# Minimum direct gaps calculated for crystals of four elements

The following table reports calculated minimum direct gaps for 16 crystals of four elements, obtained with evGW0@PBEsol in VASP. Structural relaxation had been carried out separately with HSE06 before the properties were computed. Unlike the other columns, the mean atomic mass does not result from the calculations and is obtained from the formula alone.

| crystal | structure | mean atomic mass (u) | minimum direct gap (eV) |
|---|---|---|---|
| La2MgHfO6 | R-3 | 58 | 8.181 |
| La2MgGeO6 | R-3 | 47 | 7.950 |
| La2MgSiO6 | R-3 | 43 | 6.629 |
| La2CdSiO6 | R-3 | 51 | 6.367 |
| Li8GeSnO8 | Amm2 | 21 | 6.100 |
| La2MgTiO6 | R-3 | 45 | 6.098 |
| Y2CdSiO6 | R-3 | 41 | 5.832 |
| Ba2TiSnO6 | P4mm | 54 | 5.405 |
| Sr2HfTiO6 | I4/m | 50 | 5.094 |
| HfGeN2O | Cc | 59 | 5.030 |
| Ba2HfTiO6 | P4mm | 60 | 4.822 |
| Ba2ZrTiO6 | P4mm | 51 | 4.649 |
| Ba2TaBiO6 | C2/m | 76 | 3.677 |
| Ba2NbGaO6 | P4/mmm | 53 | 3.080 |
| In2CdSiO6 | R-3 | 47 | 2.845 |
| B8SbAsP6 | Amm2 | 29 | 1.689 |

The minimum direct gap and the mean atomic mass vary largely independently of one another in the present data. Values of the minimum direct gap span the interval between 1.689 eV, found for B8SbAsP6, and 8.181 eV, found for La2MgHfO6.